**Density of states near the Fermi level and outward shift of the neighbours of point defects in crystals that contain titanium**

Using r2SCAN as implemented in the unnamed plane-wave code, we obtain the density of states near the Fermi level and outward shift of the neighbours of 6 point defects in crystals that contain titanium, shown in the table.

```json
[
  {"crystal": "Hf3TiN4", "crystal structure": "C2/m", "defect": "N vacancy (site 4 of 5), cell of 47 atoms", "DOS within 0.4 eV of the Fermi level (states/eV per atom)": 0.3, "mean outward shift of neighbours (Å)": -0.008},
  {"crystal": "Hf2Ti2C3N", "crystal structure": "R-3m", "defect": "Hf vacancy, cell of 31 atoms", "DOS within 0.4 eV of the Fermi level (states/eV per atom)": 0.2, "mean outward shift of neighbours (Å)": 0.075},
  {"crystal": "TiSi2", "crystal structure": "Cmcm", "defect": "Si vacancy (8-fold site), cell of 29 atoms", "DOS within 0.4 eV of the Fermi level (states/eV per atom)": 0.3, "mean outward shift of neighbours (Å)": -0.016},
  {"crystal": "Ti3PtSi4", "crystal structure": "Pm", "defect": "Ti vacancy (site 1 of 3), cell of 31 atoms", "DOS within 0.4 eV of the Fermi level (states/eV per atom)": 0.5, "mean outward shift of neighbours (Å)": -0.115},
  {"crystal": "Ba2TiRuO6", "crystal structure": "P4/mmm", "defect": "Ru-on-Ti antisite, cell of 40 atoms", "DOS within 0.4 eV of the Fermi level (states/eV per atom)": 0.2, "mean outward shift of neighbours (Å)": 0.010},
  {"crystal": "TiNbAl12W2", "crystal structure": "Pmmm", "defect": "Nb-on-W antisite, cell of 32 atoms", "DOS within 0.4 eV of the Fermi level (states/eV per atom)": 0.2, "mean outward shift of neighbours (Å)": 0.013}
]
```

The Hf vacancy in Hf2Ti2C3N has the largest outward shift of the neighbours in the table (0.075 Å), and the Ti vacancy in Ti3PtSi4 has the smallest outward shift of the neighbours (-0.115 Å). The density of states near the Fermi level and the outward shift of the neighbours run in opposite directions, with a higher density of states near the Fermi level generally going with a smaller outward shift of the neighbours.